Here we gather the calculated transverse speed of sound, Poisson's ratio and density of 7 crystals that contain sodium. Every value was obtained with PBEsol using VASP.

| crystal | structure | transverse speed of sound (km/s) | Poisson's ratio | density (g/cm³) |
|---|---|---|---|---|
| Na2InH4ClO4 | P4/nmm | 2.134 | 0.3179 | 2.785 |
| Na3In2CoO6 | C2/m | 3.364 | 0.2625 | 5.484 |
| Na2PtH4 | I4/mmm | 1.712 | 0.2736 | 4.548 |
| NaLiSe | half-Heusler | 2.168 | 0.3090 | 2.725 |
| K5Na3S4 | P-43m | 2.088 | 0.3417 | 1.844 |
| NaPt2 | cubic Laves | 2.422 | 0.2707 | 13.136 |
| Na2MgSe2 | Ibam | 1.857 | 0.3265 | 3.019 |

K5Na3S4 stands out with a Poisson's ratio of 0.3417, the highest in the table, while the Poisson's ratio of Na3In2CoO6, at 0.2625, is the lowest. As a tendency, the crystals whose density is higher show a lower Poisson's ratio, even if a few do not fit. Compare Na2MgSe2 with NaLiSe: Na2MgSe2 has the higher density, 3.019 g/cm³ against 2.725 g/cm³, while its Poisson's ratio of 0.3265 is higher than the 0.3090 of NaLiSe.